Here we collect 6 films with (001) faces together with their mean nearest-neighbour distance and surface energy. Every value was calculated with MACE-MPA-0, using MACE.

| crystal | crystal structure | film | mean nearest-neighbour distance (Å) | surface energy (J/m²) |
|---|---|---|---|---|
| Ta2WSi6(001) | C222 | 13.1 Å | 2.5778 | 2.1 |
| Mg3Zn2O5(001) | Immm | 15.0 Å | 2.0859 | 1.9 |
| HfO2(001) | P2_1/c | 10.4 Å | 2.0023 | 1.2 |
| MgHf2O5(001) | Cmcm | 15.7 Å | 1.9966 | 1.6 |
| CrMoSiGe(001) | P2_1 | 9.7 Å | 2.4517 | 2.5 |
| Ni4Mo(001) | I4/m | 3.5 Å | 2.4840 | 2.5 |

The mean nearest-neighbour distance is largest for Ta2WSi6(001), at 2.5778 Å, and smallest for MgHf2O5(001), at 1.9966 Å. On the whole, the mean nearest-neighbour distance is larger where the surface energy is higher, although this is a tendency and not a strict rule. One exception: CrMoSiGe(001) has a higher surface energy than Ta2WSi6(001) (2.5 J/m² against 2.1 J/m²), while its mean nearest-neighbour distance is smaller (2.4517 Å against 2.5778 Å).